Point defects in crystals that contain sulfur: maximum atomic spin moment and gap between filled and empty levels

For 6 point defects in crystals that contain sulfur, the maximum atomic spin moment and gap between filled and empty levels were calculated with PBE+D3 in SIESTA 5.4.2. The results are listed in the table below. Before these calculations, the structures had been relaxed with a different method, PBEsol.

```
crystal     crystal structure                                               defect  max. spin moment of an atom (μB)  gap between filled and empty levels (eV)
MgS                    P6_3mc                     H interstitial, cell of 33 atoms                               0.6                                       0.9
Na6S2ClO8F              Fm-3m                          S vacancy, cell of 35 atoms                               1.4                                       2.2
AlAgS2                  I-42d                           As-doped, cell of 32 atoms                               0.4                                       0.2
Na2PS3                   C2/m                     P interstitial, cell of 37 atoms                               0.6                                       0.5
Zn2SeS                    R3m  Zn vacancy (next to 3 S and 1 Se), cell of 27 atoms                               0.0                                       0.0
Na2S                     Pnma           Na vacancy (4-fold site), cell of 23 atoms                               0.2                                       0.0
```

Sorted by gap between filled and empty levels, the crystals fall roughly into the same order by maximum atomic spin moment. A larger gap between filled and empty levels usually comes with a larger maximum atomic spin moment. Among the 3 crystals that contain sodium, the maximum atomic spin moment averages 0.7 μB, and among the others it averages 0.3 μB.